Crystals of four elements: densities of states near the Fermi level

For 15 crystals of four elements, the table gives densities of states near the Fermi level. The values come from PBEsol+D3 calculations that I run in GPAW. The structures come from an earlier relaxation with PBEsol, not with the method used here. I include the mean atomic mass for comparison, but it comes straight from the formula, not from the calculations.

```
crystal     structure  DOS within 0.2 eV of the Fermi level (states/eV per atom)  mean atomic mass (u)
CaLi4MgSi2        R3m                                                       0.16                 18.54
Li4CuAsF3      P6/mmm                                                       0.44                 24.80
Al2Ga2SbN3         Pm                                                       0.16                 44.65
Ba2LiSbO4      P4/mmm                                                       0.43                 58.42
AlInSbN          P3m1                                                       0.24                 69.39
GaAgSeS            Pm                                                       0.35                 72.16
AlIn2Sb2N       I-4m2                                                       0.34                 85.69
LiCu4Bi2P      P4/mmm                                                       0.38                 88.76
GaAuTeSe         P4mm                                                       0.36                118.32
Lu6ZnInC2      P4/mmm                                                       0.70                125.40
InAuTeSe         P4mm                                                       0.42                129.59
AuHgPbP2           Cm                                                       0.34                133.34
AuBiPI            R3m                                                       0.14                140.96
AuHgPbAs2          Cm                                                       0.33                150.92
AuHgPbSb2          Cm                                                       0.39                169.66
```

I see no clear relation between the mean atomic mass and the density of states near the Fermi level in this table. This kind of calculation leaves open whether each of these crystals can be made, and a few of them exist only on paper.